**Crystals of three elements: calculated maximum zone-centre phonon frequency without LO shift, volume per atom, minimum optical phonon frequency and density**

This table lists 12 crystals of three elements together with their maximum zone-centre phonon frequency without LO shift, volume per atom, minimum optical phonon frequency and density, each computed with PET-OMAD-S as implemented in UPET 0.3.1.

```
crystal   structure  max. phonon at Γ, no LO shift (cm⁻¹)  volume per atom (Å³)  min. optical phonon at Γ (cm⁻¹)  density (g/cm³)
SrCaF4         R-3m                                320.58                  14.6                              117             3.87
AgHF2          R-3m                               1628.69                  13.8                              110             4.42
In2H2C        I-4m2                               1321.56                  18.1                             -295             4.47
Zn3TeS2       I-4m2                                300.39                  21.9                               58             4.89
LiIn5Se8      F-43m                                265.42                  25.7                               34             5.60
Ge2SnC2         R3m                               1053.21                  15.3                              -37             6.23
HfNbSi4        Amm2                                445.58                  15.2                              121             6.96
Pb5SeS4        Immm                                205.97                  26.3                               31             7.86
Nb3MoN4       Pm-3m                                487.11                  10.4                             -360             8.63
HfTiGe2        Pmma                                274.70                  17.0                               45             9.09
HfTaSi2        Cmmm                                366.99                  16.3                              -51            10.58
WMoC           P3m1                                638.82                  12.3                              146            13.11
```

The minimum optical phonon frequency and the volume per atom do not appear to be related in any systematic way here.

Phonon frequencies reported as negative correspond to imaginary modes, and such modes signify that the structure is unstable in this configuration.